## Calculated Debye temperature, elastic constant C11, elastic constant C44 and bulk modulus for crystals that contain copper

The Debye temperature, elastic constant C11, elastic constant C44 and bulk modulus of 11 crystals that contain copper were computed at the MACE-MPA-0 level with MACE. The table below collects the results.

| crystal | structure | elastic Debye temperature (K) | C11 (GPa) | C44 (GPa) | bulk modulus (GPa) |
|---|---|---|---|---|---|
| CuRu5 | P-6m2 | 495 | 530 | 116 | 278.4 |
| NiCuPtMo9 | P4mm | 317 | 302 | 86 | 250.4 |
| InCuPt2 | P4/mmm | 265 | 231 | 69 | 162.0 |
| Ta3Cu4 | I4/mmm | 262 | 221 | 77 | 161.0 |
| AlCoCu | P3m1 | 416 | 214 | 58 | 137.0 |
| Al2CuRh2 | P3m1 | 307 | 204 | 21 | 142.7 |
| TaAl5CuW | P4/mmm | 414 | 203 | 108 | 168.0 |
| ThCu2 | P6/mmm | 220 | 150 | 31 | 101.3 |
| Ti2AlCu | I4/mmm | 407 | 133 | 95 | 107.1 |
| ZnCuTe2 | P4/mmm | 208 | 84 | 17 | 54.7 |
| SrMgCuBi2 | P3m1 | 106 | 51 | 4 | 39.4 |

Crystals with a higher Debye temperature mostly had a higher elastic constant C44 as well. AlCoCu was an exception when compared with NiCuPtMo9. Its Debye temperature was higher, 416 K against 317 K, and yet its elastic constant C44 was lower, 58 GPa against 86 GPa. Averaged over the 4 crystals that contain aluminium, the Debye temperature was 386 K. For the remaining crystals the mean was 268 K. The calculated Debye temperature was highest for CuRu5 (495 K) and lowest for SrMgCuBi2 (106 K). Although AlCoCu and TaAl5CuW were nearly matched in Debye temperature (416 K against 414 K), the elastic constant C44 came out at 58 GPa for AlCoCu and 108 GPa for TaAl5CuW. The calculations did not settle whether every crystal listed can be made. Some are known only on paper.